Point defects in crystals that contain oxygen: gap between filled and empty levels and maximum atomic spin moment

For 15 point defects in crystals that contain oxygen, the table gives the gap between filled and empty levels and maximum atomic spin moment as calculated with PBEsol. The calculations were run in GPAW 26.7.0. The crystal structures were relaxed beforehand with a different method, r2SCAN.

```
crystal	crystal structure	defect	gap between filled and empty levels (eV)	max. spin moment of an atom (μB)
MnH4Cl2O2	C2/m	S-doped, cell of 36 atoms	0.069	4.39
CdSnO3	R-3	In-doped, cell of 40 atoms	0.000	0.06
MoPO5	P4/n	10% N	0.233	0.73
ZrHfTi2O8	Pm	P-doped, cell of 24 atoms	0.702	0.28
Ti3SnO8	Immm	12.5% N	0.174	0.29
TiO2	P6_222	16.7% Br	0.000	0.35
Bi2O3	P31c	Ge-doped, cell of 40 atoms	0.528	0.18
SrSnO3	Imma	16.7% P	0.000	0.28
SiO2	rutile	25% Na	0.000	0.43
Y2O3	P-3m1	11.1% As	0.000	0.21
MgMn2O8	–	W-doped, sheet, cell of 33 atoms	0.000	0.25
BaSnO3	cubic perovskite	25% Au	0.154	0.44
Y2TaNbO8	C2	6.25% P	0.526	0.26
Ta3VO10	Pm	10% N	0.000	0.28
Mn3O4	I4_1/amd	16.7% Zn	0.000	4.23
```

- In this table, the gap between filled and empty levels and the maximum atomic spin moment are not related in any clear way.
- Of all the crystals here, S-doped MnH4Cl2O2 has the largest maximum atomic spin moment (4.39 μB), while In-doped CdSnO3 has the smallest (0.06 μB).
- Taking the 3 crystals that contain manganese on their own, their maximum atomic spin moment averages 2.96 μB, against 0.32 μB for the rest.